## Crystals that contain indium: heat capacity at 300 K and elastic constant C11

The following table gathers 8 crystals that contain indium, together with their heat capacity at 300 K and elastic constant C11 as calculated at the r2SCAN level in VASP.

```
crystal               isobaric heat capacity at 300 K (J/(K·mol of atoms))  C11 (GPa)
In2Pd (antifluorite)                                                 25.16        123
Sc2InN3 (P-3m1)                                                      19.87        409
V2In (I4/mmm)                                                        23.82        249
AlIn4P5 (I-4m2)                                                      22.23        131
InPd3 (Cu3Au type)                                                   25.34        190
InP (wurtzite)                                                       22.63        118
InCuSe2 (I-42d)                                                      24.08         80
In4SbAs2P (P-42m)                                                    23.69         78
```

The elastic constant C11 is highest for Sc2InN3, at 409 GPa, and lowest for In4SbAs2P, at 78 GPa. If you compare the elastic constant C11 with the heat capacity at 300 K, you will not find a consistent pattern in this table. If we split the table into the 3 crystals that contain phosphorus and the remaining ones, the mean elastic constant C11 is 109 GPa for the first group and 210 GPa for the second.